### Maximum zone-centre phonon frequency without LO shift, transverse speed of sound, density and elastic constant C11 in a set of crystals of space group P4/mmm

Using MACE 0.3.16 at the MACE-MPA-0 level, I obtained the maximum zone-centre phonon frequency without LO shift, transverse speed of sound, density and elastic constant C11 for 9 crystals of space group P4/mmm, as tabulated below.

<table>
<tr><th>crystal</th><th>max. phonon at Γ, no LO shift (cm⁻¹)</th><th>transverse speed of sound (km/s)</th><th>density (g/cm³)</th><th>C11 (GPa)</th></tr>
<tr><td>BaSr2Ge3O9</td><td>632.74</td><td>4.2</td><td>6.315</td><td>265.9</td></tr>
<tr><td>La2NiSiO6</td><td>807.02</td><td>4.0</td><td>6.734</td><td>317.9</td></tr>
<tr><td>AlGaRu2</td><td>293.57</td><td>3.4</td><td>8.980</td><td>335.2</td></tr>
<tr><td>NbCo2Rh</td><td>223.12</td><td>3.4</td><td>9.905</td><td>373.8</td></tr>
<tr><td>KYCo2O6</td><td>501.41</td><td>3.4</td><td>5.141</td><td>195.3</td></tr>
<tr><td>AlCo2W</td><td>319.43</td><td>3.3</td><td>11.105</td><td>400.6</td></tr>
<tr><td>Co2NiPt</td><td>218.03</td><td>3.0</td><td>12.529</td><td>326.3</td></tr>
<tr><td>Al4CoPtRh2</td><td>351.17</td><td>2.9</td><td>8.837</td><td>297.0</td></tr>
<tr><td>ZrGeN2</td><td>337.95</td><td>2.7</td><td>6.495</td><td>302.8</td></tr>
</table>

In general, the elastic constant C11 is higher where the density is higher, although the trend is not strict. Compare Co2NiPt and NbCo2Rh. The density of Co2NiPt is higher (12.529 g/cm³ against 9.905 g/cm³), but its elastic constant C11 is lower (326.3 GPa against 373.8 GPa), contrary to the tendency. AlCo2W shows the highest elastic constant C11 in the table, 400.6 GPa, while KYCo2O6 shows the lowest, 195.3 GPa.